# Calculated density, volume per atom and Grüneisen parameter of crystals of space group Fmmm

This table holds calculated density, volume per atom and Grüneisen parameter for 7 crystals of space group Fmmm. The calculations used PET-OMAD-S and were run in UPET 0.3.1. Mean atomic masses are given from the formula and are not calculation results.

| crystal | density (g/cm³) | volume per atom (Å³) | mean atomic mass (u) | Grüneisen parameter at 300 K |
|---|---|---|---|---|
| BaAl4 | 3.6 | 22.9 | 49 | 1.43 |
| TaMo2 | 12.9 | 16.0 | 124 | 1.52 |
| LaCu2Si2 | 6.5 | 16.5 | 64 | 1.57 |
| TaW2 | 18.7 | 16.3 | 183 | 1.58 |
| CaCu2Si2 | 4.7 | 15.7 | 45 | 1.62 |
| SrGa4 | 5.9 | 20.5 | 73 | 1.99 |
| CaPd2P2 | 6.4 | 16.3 | 63 | 2.24 |

The Grüneisen parameter ranges from 1.43 for BaAl4 to 2.24 for CaPd2P2. Knowing the volume per atom of a crystal here says little about its Grüneisen parameter. With 16.5 Å³ and 16.3 Å³, the volumes per atom of LaCu2Si2 and CaPd2P2 nearly match. Their Grüneisen parameters, 1.57 and 2.24, do not.